This table gives 11 crystals of space group P3m1 with their density, density of states near the Fermi level and mean nearest-neighbour distance, calculated in Quantum ESPRESSO with PBEsol. Mean atomic mass is not a calculated result. It follows from the formula.

| crystal | mean atomic mass (u) | density (g/cm³) | DOS within 0.2 eV of the Fermi level (states/eV per atom) | mean nearest-neighbour distance (Å) |
|---|---|---|---|---|
| Ga2PN | 46.11 | 4.931 | 0.086 | 2.065 |
| CdGeN2 | 53.26 | 6.594 | 0.122 | 1.924 |
| AlGa2AsN2 | 44.89 | 5.140 | 0.149 | 2.005 |
| Ga2InSbP2 | 73.00 | 4.965 | 0.155 | 2.464 |
| Al3NiAg | 49.50 | 5.376 | 0.197 | 2.472 |
| Pb3C5 | 85.21 | 9.493 | 0.304 | 1.964 |
| HfMoCN | 75.11 | 11.404 | 0.357 | 2.197 |
| HfCrCN | 64.13 | 10.669 | 0.406 | 2.108 |
| AlWAsC | 74.44 | 7.806 | 0.535 | 2.132 |
| Ni2PCl | 45.95 | 5.194 | 0.922 | 2.147 |
| Ni2PI | 68.81 | 6.038 | 0.976 | 2.232 |

- Crystals with a higher density mostly have a higher mean atomic mass, with some exceptions.
- CdGeN2 and Ga2InSbP2 go against this: CdGeN2 has the higher density (6.594 g/cm³ against 4.965 g/cm³) but the lower mean atomic mass (53.26 u against 73.00 u).
- Ga2InSbP2 is less dense than CdGeN2 despite its heavier atoms. They take up more room: 24.4 Å³ per atom against 13.4 Å³.
- A further exception is AlGa2AsN2 versus Ga2PN. Despite the higher density of AlGa2AsN2, 5.140 g/cm³ against 4.931 g/cm³, its mean atomic mass is lower, 44.89 u against 46.11 u.
- The lower density of Ga2PN comes from a larger volume per atom (15.5 Å³, against 14.5 Å³ for AlGa2AsN2), which more than makes up for its heavier atoms.
- Of all entries, HfMoCN has the highest density, 11.404 g/cm³, and Ga2PN the lowest density, 4.931 g/cm³.
- With density at 4.931 g/cm³ for Ga2PN and 4.965 g/cm³ for Ga2InSbP2, mean atomic mass still separates them: 46.11 u and 73.00 u.
- For the 4 crystals that contain carbon, mean density is 9.843 g/cm³. For all others it is 5.463 g/cm³.

Some of these crystals exist only on paper, and calculations of this kind do not show which ones can be made.